**The defect formation energy and maximum shift of a host atom of point defects in crystals that contain carbon**

For 9 point defects in crystals that contain carbon, we calculated the defect formation energy and maximum shift of a host atom with PET-OMat-S, using UPET, and gathered the results in the table.

| crystal | crystal structure | defect | defect formation energy (eV) | max. shift of a host atom (Å) |
|---|---|---|---|---|
| HfC | I4/mmm | C vacancy, +1% biaxial strain in the (001) plane, cell of 31 atoms | -0.8 | 0.1 |
| HfNbW2C3 | R3m | C interstitial, cell of 29 atoms | -0.1 | 0.0 |
| Si3Ge5C4 | Pm | Si-on-C antisite (site 3 of 4), cell of 24 atoms | 0.8 | 0.3 |
| Si3GeSnC3 | R3m | H interstitial, cell of 33 atoms | 0.8 | 0.4 |
| TiSi5C6 | P3m1 | Si-on-C antisite (site 3 of 6), cell of 48 atoms | 1.0 | 2.0 |
| Zr5C2N3 | R-3m | C-on-N antisite (site 2 of 2), cell of 40 atoms | 1.6 | 0.0 |
| Si5C | I-4m2 | C vacancy, cell of 53 atoms | 2.0 | 0.3 |
| Zr2InC | P6_3/mmc | In vacancy, cell of 31 atoms | 2.2 | 0.0 |
| Si8GeC7 | Cm | C interstitial, cell of 33 atoms | 4.7 | 0.5 |

Sorting the crystals by maximum shift of a host atom does not bring any clear order to their defect formation energies. Among the 5 crystals that contain silicon, the mean maximum shift of a host atom is 0.7 Å. The remaining crystals average 0.0 Å.